Band gap, lattice parameter a and formation energy of crystals with the half-Heusler structure

We calculated the band gap, lattice parameter a and formation energy for 7 crystals with the half-Heusler structure, using PBE in Quantum ESPRESSO 7.5, and collected the results in the table that follows.

<table>
<tr><th>crystal</th><th>band gap (eV)</th><th>a (Å)</th><th>formation energy (eV/atom)</th></tr>
<tr><td>KLiO</td><td>2.354</td><td>5.8500</td><td>-1.0406</td></tr>
<tr><td>CdHF</td><td>2.153</td><td>5.3861</td><td>-0.7995</td></tr>
<tr><td>ZnHF</td><td>2.045</td><td>4.9576</td><td>-0.7482</td></tr>
<tr><td>HgHF</td><td>0.721</td><td>5.5209</td><td>-0.2443</td></tr>
<tr><td>MgAgN</td><td>0.000</td><td>5.5226</td><td>0.2510</td></tr>
<tr><td>VRuSi</td><td>0.000</td><td>5.7123</td><td>-0.2498</td></tr>
<tr><td>AlCuRu</td><td>0.000</td><td>5.6757</td><td>0.2135</td></tr>
</table>

- KLiO comes out with the largest lattice parameter a in the table, 5.8500 Å, while ZnHF has the smallest, 4.9576 Å.
- If you try to line up the lattice parameters a against the band gaps, no clear pattern comes out for these crystals.
- In ZnHF 4.9576 Å, CdHF 5.3861 Å, HgHF 5.5209 Å, one element steps down its group while the rest stay put, and each step raises the lattice parameter a.

The band gaps from PBE are usually on the small side compared with measured ones.